Calculated minimum direct gap and effective electron mass of crystals of space group I2_12_12_1 that contain sulfur

For 7 crystals of space group I2_12_12_1 that contain sulfur, the minimum direct gap and effective electron mass were calculated with PBEsol, using GPAW, and are collected in the following table.

```
crystal	minimum direct gap (eV)	electron mass (mₑ)
LiGaSeS	2.478	0.275
NaInTeS	1.552	0.203
Zn2HgS3	0.713	0.099
AlAgSeS	1.451	0.167
GaCuSeS	0.409	0.067
GaAgSeS	0.553	0.083
AlCuTeS	0.707	0.184
```

The effective electron mass ranges from 0.067 mₑ for GaCuSeS to 0.275 mₑ for LiGaSeS. Where the minimum direct gap is larger, the effective electron mass is mostly larger too. An exception is seen with Zn2HgS3 and AlCuTeS: Zn2HgS3 has the larger minimum direct gap (0.713 eV against 0.707 eV), yet its effective electron mass (0.099 mₑ) is smaller than that of AlCuTeS (0.184 mₑ). For Zn2HgS3 and AlCuTeS, the minimum direct gap is nearly the same, 0.713 eV against 0.707 eV. Their effective electron masses, however, are clearly different, 0.099 mₑ against 0.184 mₑ.